### Work function and surface energy computed for films that contain tungsten

Calculated work function and surface energy of 12 films that contain tungsten (r2SCAN, GPAW).

```json
[
  {"crystal": "W2B(101)", "crystal structure": "I4/mcm", "film": "3.6 Å", "work function (eV)": 3.963, "surface energy (J/m²)": 3.35},
  {"crystal": "HfWC(11-20)", "crystal structure": "P3m1", "film": "6.2 Å", "work function (eV)": 3.412, "surface energy (J/m²)": 3.15},
  {"crystal": "WMo2(110)", "crystal structure": "I4/mmm", "film": "4.4 Å", "work function (eV)": 4.484, "surface energy (J/m²)": 3.02},
  {"crystal": "IrW(001)", "crystal structure": "Pmma", "film": "9.6 Å", "work function (eV)": 5.138, "surface energy (J/m²)": 2.69},
  {"crystal": "WSiGe(100)", "crystal structure": "I4mm", "film": "9.8 Å", "work function (eV)": 4.890, "surface energy (J/m²)": 2.46},
  {"crystal": "W2MoSi6(100)", "crystal structure": "C2/m", "film": "3.9 Å", "work function (eV)": 4.787, "surface energy (J/m²)": 2.33},
  {"crystal": "WMo2Si6(001)", "crystal structure": "C222", "film": "6.6 Å", "work function (eV)": 4.230, "surface energy (J/m²)": 2.08},
  {"crystal": "WMoSi2Ge2(010)", "crystal structure": "Amm2", "film": "6.9 Å", "work function (eV)": 4.341, "surface energy (J/m²)": 2.06},
  {"crystal": "WN(11-20)", "crystal structure": "WC type", "film": "7.1 Å", "work function (eV)": 4.534, "surface energy (J/m²)": 1.93},
  {"crystal": "WAs(110)", "crystal structure": "I4_1md", "film": "3.5 Å", "work function (eV)": 4.541, "surface energy (J/m²)": 1.41},
  {"crystal": "Ti2NbWO8(001)", "crystal structure": "Immm", "film": "10.2 Å", "work function (eV)": 4.040, "surface energy (J/m²)": 0.84},
  {"crystal": "Cs2WCl6(110)", "crystal structure": "Fm-3m", "film": "14.3 Å", "work function (eV)": 4.269, "surface energy (J/m²)": 0.13}
]
```

The surface energy is highest for W2B(101) (3.35 J/m²) and lowest for Cs2WCl6(110) (0.13 J/m²). Across the table, work function and surface energy vary without a clear relation. Although WMo2(110) and WAs(110) have almost equal work function (4.484 eV, 4.541 eV), the surface energy is 3.02 J/m² for WMo2(110) and 1.41 J/m² for WAs(110).